The table below lists net spin moments per atom for 10 crystals of the Cu3Au type, calculated with PBE in Quantum ESPRESSO 7.5. The calculations used structures previously relaxed with PBEsol. The mean atomic mass is not a calculated result. It follows from the formula.

| crystal | net moment per atom (μB) | mean atomic mass (u) |
|---|---|---|
| Fe3Pd | 2.10 | 68 |
| Fe3Pt | 2.05 | 91 |
| Fe3Ag | 1.94 | 69 |
| Co3Au | 1.31 | 93 |
| MnNi3 | 1.15 | 58 |
| FeAg3 | 0.74 | 95 |
| TiCo3 | 0.69 | 56 |
| Ni3Pd | 0.60 | 71 |
| Mn3Pd | 0.38 | 68 |
| NiPd3 | 0.35 | 94 |

Net spin moment per atom is largest for Fe3Pd (2.10 μB) and smallest for NiPd3 (0.35 μB). Knowing net spin moment per atom gives no clear indication of mean atomic mass for these crystals. Averaged over the 4 crystals that contain iron, net spin moment per atom is 1.71 μB. Over the other crystals it is 0.75 μB.